Density, minimum direct gap and lattice parameter a of crystals of space group P6_3mc

Listed are 12 crystals of space group P6_3mc and their density, minimum direct gap and lattice parameter a. The calculations used PBEsol+D3 and were carried out in SIESTA 5.4.2. The mean atomic mass is not a calculated result. It follows from the chemical formula.

| crystal | mean atomic mass (u) | density (g/cm³) | minimum direct gap (eV) | a (Å) |
|---|---|---|---|---|
| SiC | 20.0 | 3.195 | 3.2 | 3.0866 |
| MgS | 28.2 | 2.076 | 3.5 | 4.0038 |
| Al2SeS | 41.2 | 3.014 | 2.2 | 3.6296 |
| ZnS | 48.7 | 4.243 | 2.5 | 3.7778 |
| Ga2InN3 | 49.4 | 6.450 | 0.6 | 3.2915 |
| Ga2InP3 | 57.9 | 4.394 | 0.9 | 3.9338 |
| SnS2 | 60.9 | 4.618 | 1.2 | 3.6710 |
| Ga2SeS | 62.6 | 4.617 | 1.2 | 3.6687 |
| MgI2 | 92.7 | 4.623 | 3.8 | 4.1195 |
| ZnTe | 96.5 | 5.674 | 1.4 | 4.3071 |
| CaI2 | 98.0 | 4.283 | 4.1 | 4.3858 |
| CdI2 | 122.1 | 5.915 | 2.3 | 4.1871 |

The lattice parameter a ranges from 3.0866 Å for SiC to 4.3858 Å for CaI2. There is a broad trend in the table. A higher mean atomic mass tends to go with a larger lattice parameter a, though not in every case. Ga2SeS and MgS go against this. Although Ga2SeS has the higher mean atomic mass of the two (62.6 u and 28.2 u), its lattice parameter a of 3.6687 Å is smaller than the 4.0038 Å of MgS. Taken as a group, the 3 crystals that contain iodine have a mean lattice parameter a of 4.2308 Å. The remaining crystals have a mean of 3.7078 Å.